Below are the mean nearest-neighbour distance and formation energy for 11 crystals that contain bismuth. All values are my own calculations, done with PBEsol in VASP.

| crystal | mean nearest-neighbour distance (Å) | formation energy (eV/atom) |
|---|---|---|
| Rb3Ag3Bi2 (P-6m2) | 3.124 | 0.15 |
| Si3Bi5 (Pm-3m) | 3.004 | 0.39 |
| Li3BiTe3 (R3c) | 2.757 | −0.65 |
| K2Be2BiAs (P-6m2) | 2.736 | −0.17 |
| BiAsSe4 (I4_1/a) | 2.520 | 0.03 |
| AlGa3Bi3N (Pmm2) | 2.481 | 0.09 |
| Cu2BiPS2 (I4/mmm) | 2.441 | 0.02 |
| Mg2BiSbN4 (I-4m2) | 2.286 | −0.05 |
| LiBiO3 (C2/m) | 2.106 | −1.26 |
| La2TiBiO6 (R3) | 2.103 | −2.81 |
| AlFe2BiO6 (C2/m) | 1.827 | −1.33 |

- Of all entries, Si3Bi5 comes out with the highest formation energy (0.39 eV/atom). The lowest formation energy is that of La2TiBiO6, at −2.81 eV/atom.
- Sorting by mean nearest-neighbour distance roughly sorts by formation energy too, since larger mean nearest-neighbour distances tend to come with higher formation energies.
- An exception is Li3BiTe3: its mean nearest-neighbour distance is larger than that of AlGa3Bi3N (2.757 Å against 2.481 Å), yet its formation energy is lower (−0.65 eV/atom against 0.09 eV/atom).
- I see the same break in the pattern for K2Be2BiAs compared with Cu2BiPS2. K2Be2BiAs has a larger mean nearest-neighbour distance, 2.736 Å to 2.441 Å, while its formation energy (−0.17 eV/atom) is lower than that of Cu2BiPS2 (0.02 eV/atom).
- Taking only the 3 crystals that contain oxygen, I get a mean formation energy of −1.80 eV/atom, against −0.02 eV/atom for all other entries.
- Similar mean nearest-neighbour distance does not mean similar formation energy here: LiBiO3 (2.106 Å, −1.26 eV/atom) and La2TiBiO6 (2.103 Å, −2.81 eV/atom).